## How crystals that contain yttrium compare in transverse speed of sound and mean nearest-neighbour distance

Each of the 13 crystals that contain yttrium in this table has its transverse speed of sound and mean nearest-neighbour distance from a PBEsol calculation run in Quantum ESPRESSO.

| crystal | transverse speed of sound (km/s) | mean nearest-neighbour distance (Å) |
|---|---|---|
| Y2ScAlO6 (R-3) | 3.941 | 1.985 |
| YScN2 (P4/nmm) | 5.150 | 2.236 |
| YScInN3 (I4mm) | 4.168 | 2.251 |
| YScN2 (I4_1/amd) | 5.108 | 2.269 |
| LaYO3 (P-6m2) | 2.873 | 2.323 |
| Y2ScN3 (Immm) | 4.937 | 2.330 |
| Na2YS2F (Cmmm) | 3.130 | 2.484 |
| YSc3Pt4Sb4 (P-43m) | 2.457 | 2.736 |
| YP (rock salt) | 3.697 | 2.800 |
| LaYS2 (P4/mmm) | 2.863 | 2.822 |
| Y3InAg2 (P-3m1) | 1.935 | 3.075 |
| YBi (rock salt) | 2.037 | 3.119 |
| YTlTe2 (R-3m) | 1.776 | 3.141 |

Sorting the table by mean nearest-neighbour distance reveals a broad trend: crystals with a larger mean nearest-neighbour distance mostly have a lower transverse speed of sound. The rule does not hold for every pair. YScN2 (I4_1/amd) has a larger mean nearest-neighbour distance than Y2ScAlO6 (2.269 Å against 1.985 Å), yet a higher transverse speed of sound (5.108 km/s against 3.941 km/s). Across the table, mean nearest-neighbour distances run from 1.985 Å for Y2ScAlO6 to 3.141 Å for YTlTe2. The mean nearest-neighbour distance of LaYO3 is 2.323 Å, almost that of Y2ScN3, 2.330 Å. Their transverse speeds of sound, 2.873 km/s and 4.937 km/s, are clearly apart.